I ran PET-OMat-S calculations in UPET for 11 crystals of space group P4/mmm, and the table below gives the maximum zone-centre phonon frequency without LO shift, elastic constant C11, bulk modulus and elastic constant C44 that came out of them.

| crystal | max. phonon at Γ, no LO shift (cm⁻¹) | C11 (GPa) | bulk modulus (GPa) | C44 (GPa) |
|---|---|---|---|---|
| NaLaSbI | 118.7 | 64.5 | 35.16 | 10.50 |
| MnCd2 | 205.7 | 84.5 | 45.45 | 29.33 |
| TaVIr2 | 276.6 | 455.5 | 261.39 | 134.78 |
| Al9CuAg2 | 309.4 | 100.0 | 77.97 | 2.84 |
| Nb3Al5 | 316.3 | 181.4 | 136.26 | 81.96 |
| MnAl2Ni3 | 340.6 | 171.1 | 154.16 | 109.24 |
| Ti2CrAl12Mo | 368.4 | 178.4 | 109.33 | 90.21 |
| Zr3HfN4 | 483.6 | 405.4 | 240.17 | 100.01 |
| Sr2MnCoO6 | 486.0 | 193.7 | 121.72 | 87.41 |
| K3TaBi2O9 | 672.1 | 271.6 | 101.36 | 60.39 |
| ReWO6 | 886.3 | 601.2 | 226.04 | 83.94 |

The highest bulk modulus belongs to TaVIr2 and the lowest bulk modulus belongs to NaLaSbI, with values of 261.39 GPa and 35.16 GPa. The bulk modulus follows the elastic constant C44 fairly well, in the sense that crystals whose elastic constant C44 is higher mostly have a higher bulk modulus too. An example that does not follow the pattern is Ti2CrAl12Mo, whose elastic constant C44 of 90.21 GPa exceeds the 81.96 GPa of Nb3Al5, while the bulk modulus of Ti2CrAl12Mo (109.33 GPa) is lower than that of Nb3Al5 (136.26 GPa).